**Computed band gap, ionisation energy and electron affinity for films that contain cadmium**

For 14 films that contain cadmium, the band gap, ionisation energy and electron affinity given below were obtained from PBEsol calculations carried out in GPAW 26.7.0. All values refer to crystal structures that had been relaxed with PBE in an earlier step.

| crystal | crystal structure | film | band gap (eV) | ionisation energy (eV) | electron affinity (eV) |
|---|---|---|---|---|---|
| CdTe(11-20) | wurtzite | 9.4 Å | 1.52 | 5.475 | 3.950 |
| MnCdS2(100) | Pmn2_1 | 8.2 Å | 0.81 | 5.027 | 4.219 |
| MgCd2Te2Se(11-20) | P3m1 | 9.1 Å | 1.51 | 5.643 | 4.131 |
| CdSnTe3(11-20) | R3m | 8.8 Å | 0.72 | 4.743 | 4.025 |
| Cd3SeS2(11-20) | P3m1 | 4.3 Å | 2.19 | 5.966 | 3.777 |
| Cd3TeSeS(010) | Imm2 | 11.1 Å | 0.98 | 5.437 | 4.452 |
| MnCdSe2(11-20) | R3m | 6.4 Å | 0.33 | 4.764 | 4.431 |
| BeCd2Se2S(010) | Imm2 | 6.1 Å | 1.36 | 5.285 | 3.927 |
| ZnCdSe2(11-20) | P3m1 | 4.2 Å | 2.34 | 6.039 | 3.704 |
| ZnCdO2(11-20) | P3m1 | 6.9 Å | 0.90 | 5.922 | 5.020 |
| CdO(110) | zinc blende | 7.3 Å | 0.67 | 5.780 | 5.109 |
| Cd2TeSe(110) | – | 9 Å, Se at the surface | 1.06 | 5.522 | 4.458 |
| Zn2CdTe3(11-20) | P3m1 | 6.7 Å | 1.67 | 5.319 | 3.651 |
| Cd2P3Cl(001) | C2/c | 11.3 Å | 0.19 | 5.173 | 4.983 |

ZnCdSe2(11-20) and Cd2P3Cl(001) mark the two ends of the band gap range, at 2.34 eV and 0.19 eV respectively. Electron affinity and band gap are negatively correlated in this set: crystals whose electron affinity is larger mostly have a smaller band gap. One exception concerns ZnCdO2(11-20) and MnCdSe2(11-20). The electron affinity is larger for ZnCdO2(11-20) (5.020 eV) than for MnCdSe2(11-20) (4.431 eV), whereas the band gap is larger for ZnCdO2(11-20) (0.90 eV) than for MnCdSe2(11-20) (0.33 eV). For the crystals that contain zinc, 3 in number, the band gap averages 1.64 eV. The others average 1.03 eV.